Listed here are 15 crystals that contain gallium together with their band gap and formation energy. The calculations used PBE as implemented in Quantum ESPRESSO. The column of mean atomic mass is taken from the formulas alone.

```
crystal       structure  band gap (eV)  mean atomic mass (u)  formation energy (eV/atom)
Sc7GaN8            R-3m          0.206                  31.0                       -1.68
Sc5Ga2N7           R-3m          0.641                  33.0                       -1.35
Sc3Zn2GaO8           Cm          2.679                  33.1                       -2.58
AlGa3O6             R32          2.993                  33.2                       -2.07
AlGaPN            P-6m2          0.000                  35.4                        0.06
Sc2GaInO6         P-6m2          2.288                  37.0                       -2.53
AlGa5N6            P31m          2.117                  38.3                       -0.63
Al2Ga2AsN3         P3m1          0.000                  38.8                       -0.55
Lu4Al3GaO12          R3          3.870                  52.1                       -3.06
Rb8NbGaO8          C2/m          0.000                  54.1                       -1.41
Al4GaIn2As6P         Cm          0.869                  63.4                       -0.40
AlGa2In2As5         R3m          0.000                  77.1                       -0.30
Ga6Sb3As2P           Pm          0.000                  80.4                       -0.23
Al2GaIn4Sb7         R3m          0.000                 102.5                       -0.12
Ga5In3Sb8          P3m1          0.000                 104.2                       -0.11
```

On the whole, band gap runs against formation energy: where the formation energy is higher, the band gap tends to be smaller. Al4GaIn2As6P and Rb8NbGaO8 go against this: Al4GaIn2As6P has the higher formation energy of the two (-0.40 eV/atom against -1.41 eV/atom), yet its band gap is larger, 0.869 eV against 0.000 eV. For the 5 entries that contain oxygen, the mean band gap comes to 2.366 eV, while the rest come to 0.383 eV.